## Minimum optical phonon frequency, maximum zone-centre phonon frequency without LO shift and Young's modulus calculated for crystals that contain tungsten

The table below gives the minimum optical phonon frequency, maximum zone-centre phonon frequency without LO shift and Young's modulus for 19 crystals that contain tungsten. All values were obtained from SevenNet-0 calculations carried out in SevenNet.

```
crystal     structure  min. optical phonon at Γ (cm⁻¹)  max. phonon at Γ, no LO shift (cm⁻¹)  Young's modulus (GPa)
HfVW             Imma                               38                                   150                     81
Ag3W       Cu3Au type                               97                                   168                     91
NbW3           P4/mmm                               68                                   176                    137
Ta2Ru9W        P4/mmm                               44                                   208                    121
NbW2Mo           P2/m                               76                                   209                    119
Ti3Al8W          Amm2                               60                                   285                     42
NbWSi4           Cmmm                               91                                   325                    168
TiNb2Co8W        P3m1                               59                                   341                    138
Ta2WN3           Amm2                               83                                   489                    344
HfWC             P3m1                              110                                   528                    206
Ti4W2CN         P-3m1                               41                                   534                    176
Ti4WCN4          Imm2                               57                                   540                    281
WMo3N4          P-6m2                               53                                   568                    291
HfTi2WO8         C2/m                             -130                                   677                    160
WMo2N3       P6_3/mmc                               53                                   719                    350
WSiC2          Pmc2_1                               89                                   741                    194
K2TiWO6        P4/mmm                             -321                                   786                    253
HfWSiGeO8        Imm2                               70                                   797                    231
WMoO6          P2_1/m                             -103                                   969                    204
```

In general, the Young's modulus increases with the maximum zone-centre phonon frequency without LO shift, so that a higher maximum zone-centre phonon frequency without LO shift mostly goes along with a higher Young's modulus. This trend is not without exceptions. WSiC2 has a higher maximum zone-centre phonon frequency without LO shift than Ta2WN3 (741 cm⁻¹ against 489 cm⁻¹), yet its Young's modulus is lower (194 GPa against 344 GPa). The Young's modulus ranges from 42 GPa for Ti3Al8W to 350 GPa for WMo2N3. In the table of phonon frequencies, negative entries denote imaginary frequencies, which indicate that the structure is not stable in this form.